The following table gives the mean nearest-neighbour distance, formation energy and density for 14 crystals that contain lanthanum. Every entry is the result of a SevenNet-0 calculation performed with SevenNet.

| crystal | mean nearest-neighbour distance (Å) | formation energy (eV/atom) | density (g/cm³) |
|---|---|---|---|
| La5Sn3 (P6_3/mcm) | 3.304 | -0.7188 | 6.3 |
| La2Sb (I4/mmm) | 3.297 | -0.9187 | 6.7 |
| LaAl3Hg (I4mm) | 2.788 | -0.4121 | 6.3 |
| LaCu2 (P6/mmm) | 2.724 | -0.2305 | 7.2 |
| LiLaZn4Ge4 (P4mm) | 2.642 | -0.3013 | 5.9 |
| LaFe4Sb12 (Im-3) | 2.607 | -0.2542 | 7.8 |
| La2SO2 (P-3m1) | 2.537 | -3.2034 | 5.7 |
| LaCuSeO (P4/nmm) | 2.453 | -2.0473 | 6.7 |
| LaTaPb2O6 (P4/mmm) | 2.257 | -2.0335 | 8.4 |
| La2Sc4GaInN8 (Cmmm) | 2.249 | -1.1690 | 5.9 |
| La2ScBiO6 (R3) | 2.221 | -2.9152 | 6.6 |
| RbLaZr2O6 (Amm2) | 2.213 | -3.1557 | 5.6 |
| La2TiPbO6 (R-3) | 2.131 | -2.8458 | 6.8 |
| SrLiLaSn3O9 (P3m1) | 2.125 | -2.1010 | 5.9 |

Of the crystals in the table, La5Sn3 has the largest mean nearest-neighbour distance, 3.304 Å, and SrLiLaSn3O9 the smallest, 2.125 Å. A larger mean nearest-neighbour distance goes, in most cases, with a higher formation energy.

Consider La2Sb and LaFe4Sb12. The mean nearest-neighbour distance is 3.297 Å for La2Sb and 2.607 Å for LaFe4Sb12, so La2Sb has the larger mean nearest-neighbour distance. Its formation energy, however, is lower: -0.9187 eV/atom, as against -0.2542 eV/atom. With a mean nearest-neighbour distance of 2.249 Å, La2Sc4GaInN8 is very close to RbLaZr2O6 at 2.213 Å. The formation energy, on the other hand, is -1.1690 eV/atom for La2Sc4GaInN8 and -3.1557 eV/atom for RbLaZr2O6.